**Table of mean nearest-neighbour distance and formation energy for crystals of three elements**

Listed here are 18 crystals of three elements with their mean nearest-neighbour distance and formation energy. The values come from calculations with PET-OMat-S, run in UPET.

```
crystal                mean nearest-neighbour distance (Å)  formation energy (eV/atom)
MgAuSn (half-Heusler)                               2.8235                      -0.443
KInS2 (R-3m)                                        2.8144                      -0.903
ZnInPt (Imma)                                       2.7398                      -0.340
FeNiAu2 (P4/mmm)                                    2.7114                       0.129
NbAl6W (Cmmm)                                       2.7049                      -0.278
In6FeOs (Pmn2_1)                                    2.6565                       0.031
Al2Ni3Pt3 (Fmmm)                                    2.6242                      -0.612
VMoP2 (P3m1)                                        2.4112                      -0.735
Si12GeSn (R3m)                                      2.3823                       0.057
Fe8Co3Ni (Pm-3m)                                    2.3619                       0.485
Ta3NbS10 (P4mm)                                     2.3350                      -0.479
Zr3TiN4 (P4/mmm)                                    2.2094                      -1.768
WMoN2 (Pmma)                                        2.1824                      -0.380
TaCrN2 (Imm2)                                       2.1218                      -0.866
Si3Ge3C2 (R3m)                                      2.1198                       0.437
CrMo2N3 (R32)                                       2.0931                      -0.493
ThCo2H2 (P6/mmm)                                    1.9777                      -0.237
Si3Pb3N8 (C2)                                       1.8299                       0.096
```

Sorting the table by mean nearest-neighbour distance does not bring the formation energies into any clear order. MgAuSn shows the largest mean nearest-neighbour distance in the table (2.8235 Å), while Si3Pb3N8 shows the smallest (1.8299 Å). Close in mean nearest-neighbour distance at 2.1198 Å and 2.0931 Å, Si3Ge3C2 and CrMo2N3 stand well apart in formation energy, at 0.437 eV/atom and -0.493 eV/atom.